### Shear modulus, density, longitudinal speed of sound and Poisson's ratio in a set of crystals that contain carbon

We list 19 crystals that contain carbon in the table below. Each row shows the shear modulus, density, longitudinal speed of sound and Poisson's ratio of one crystal. These values were computed with PET-MAD-S 1.6 in UPET 0.3.1.

| crystal | structure | shear modulus (GPa) | density (g/cm³) | longitudinal speed of sound (km/s) | Poisson's ratio |
|---|---|---|---|---|---|
| SiC7 | P-43m | 357.57 | 3.39 | 15.727 | 0.13 |
| Mg2C | antifluorite | 74.11 | 2.50 | 8.712 | 0.18 |
| Zr4C3N | Pm-3m | 161.64 | 6.69 | 7.999 | 0.20 |
| Hf5NbC6 | C2/m | 173.79 | 11.96 | 6.227 | 0.20 |
| ZrC | rock salt | 155.37 | 6.51 | 8.010 | 0.20 |
| TiTa2NbC4 | R3m | 156.39 | 10.47 | 6.562 | 0.23 |
| Ti3MoC4 | I4/mmm | 163.05 | 5.87 | 9.016 | 0.24 |
| NbV2C3 | Immm | 144.44 | 6.49 | 8.245 | 0.26 |
| NbWSiC | P3m1 | 139.95 | 10.01 | 6.535 | 0.26 |
| Hf3Nb5C5N3 | Amm2 | 149.63 | 9.95 | 6.791 | 0.26 |
| TaNbC2 | Imma | 132.62 | 11.03 | 6.097 | 0.26 |
| GePb5C4 | Imm2 | 40.25 | 9.10 | 3.701 | 0.26 |
| Zr2Nb2CN3 | R-3m | 133.25 | 7.50 | 7.517 | 0.27 |
| TiTa3C2 | C2/m | 115.95 | 12.48 | 5.483 | 0.28 |
| In3Tl5C6 | Pm | 40.38 | 9.23 | 3.833 | 0.29 |
| LuYP4C4 | P4/m | 33.40 | 4.58 | 4.982 | 0.29 |
| Ta3W3C5 | Cm | 149.52 | 15.42 | 5.762 | 0.29 |
| TaSiC2 | P-4m2 | 85.84 | 7.92 | 6.379 | 0.32 |
| WSiC2 | P-4m2 | 74.62 | 8.45 | 6.182 | 0.35 |

Crystals with a higher longitudinal speed of sound mostly have a lower Poisson's ratio. Compare TaSiC2 with GePb5C4. The longitudinal speed of sound is higher for TaSiC2 (6.379 km/s against 3.701 km/s). The Poisson's ratio is higher for TaSiC2 (0.32 against 0.26). This runs against the tendency. The longitudinal speed of sound ranges from 3.701 km/s for GePb5C4 to 15.727 km/s for SiC7. TaNbC2 has a longitudinal speed of sound of 6.097 km/s, close to the 6.182 km/s of WSiC2. Its Poisson's ratio of 0.26 is clearly apart from the 0.35 of WSiC2. Calculations of this kind do not show whether these crystals can be made. Some of them exist only on paper.